### Overview of the calculated band gap on the k-point mesh and volume per atom of crystals of space group Cc

For 10 crystals of space group Cc, the band gap on the k-point mesh and volume per atom were calculated with PBE+U. The calculations were performed with VASP 6.6.1, and the results are collected in the table. Gaps under 0.1 eV are given as zero.

\begin{tabular}{lrr}
\hline
crystal & gap on the k-point mesh (eV) & volume per atom (Å³) \\
\hline
KZn3CoF9 & 2.70 & 18.09 \\
Ba3SrMn2O6 & 2.36 & 17.94 \\
Ba4MnNiO6 & 2.29 & 18.00 \\
Li2NbCr3O8 & 2.28 & 10.60 \\
Ba2VOF6 & 2.13 & 15.86 \\
CsVS2O6 & 1.83 & 17.63 \\
NaCoAs3O9 & 1.71 & 15.16 \\
Li2V3SnO8 & 1.34 & 10.88 \\
V3Cr2O9 & 1.10 & 12.69 \\
Fe4Sb2O9 & 0.81 & 11.81 \\
\hline
\end{tabular}

In general, a larger band gap on the k-point mesh is accompanied by a larger volume per atom. Counter to this tendency, the volume per atom of Li2NbCr3O8 (10.60 Å³) is smaller than that of NaCoAs3O9 (15.16 Å³), even though the band gap on the k-point mesh of Li2NbCr3O8 is larger (2.28 eV vs 1.71 eV). Of the crystals listed, KZn3CoF9 has the largest volume per atom (18.09 Å³) and Li2NbCr3O8 the smallest volume per atom (10.60 Å³). No conclusion about the synthesis of all of these crystals can be drawn from calculations of this type, and some of them have been described only on paper.